We used FLEUR with WC to calculate the band gaps of 7 crystals that contain zinc, and the table summarizes what came out. Each structure was first relaxed with PBEsol, and these calculations started from the result. The mean atomic mass needs no calculation, as it follows from the formula alone.

```
crystal            band gap (eV)  mean atomic mass (u)
Zn3Au (R-3m)               0.000                    98
MgZnO2 (Pmmn)              2.364                    30
HfZnO3 (R32)               3.293                    58
Mg3ZnO4 (Pm-3m)            2.241                    25
ZnSe (NiAs type)           0.000                    72
Zn3CdTe3Se (Pmm2)          0.873                    96
SrZn2As2 (P-3m1)           0.296                    74
```

Averaged over the 3 crystals that contain oxygen, the band gap is 2.633 eV, whereas the remaining crystals average 0.292 eV. The mean atomic mass tends to run against the band gap, being lower for most crystals whose band gap is larger. HfZnO3 and Mg3ZnO4 run against this tendency. Although the band gap of HfZnO3 is larger, 3.293 eV as against 2.241 eV, its mean atomic mass (58 u) is higher than that of Mg3ZnO4 (25 u).